Calculations with PBEsol in the unnamed plane-wave code supply the effective electron mass, band gap and elastic constant C44 of 8 crystals of space group R3m, and these values make up the table below.

| crystal | electron mass (mₑ) | band gap (eV) | C44 (GPa) |
|---|---|---|---|
| ScZnAsSe | 0.176 | 1.3 | 6.2 |
| Mg4ZnCd3Te8 | 0.108 | 1.3 | 11.6 |
| Mg2Cd2TeSe3 | 0.108 | 0.8 | 12.1 |
| Cd5Te4Se | 0.048 | 0.3 | 12.4 |
| Mg2Zn5Te6S | 0.167 | 0.7 | 13.7 |
| Mg2Zn3SeS4 | 0.176 | 1.7 | 20.2 |
| Al2SbAs | 0.100 | 0.6 | 28.8 |
| MgZn4O5 | 0.173 | 0.9 | 34.9 |

In this table, the elastic constant C44 and the band gap show no clear relation to each other. Among these crystals, MgZn4O5 has the highest elastic constant C44 and ScZnAsSe the lowest.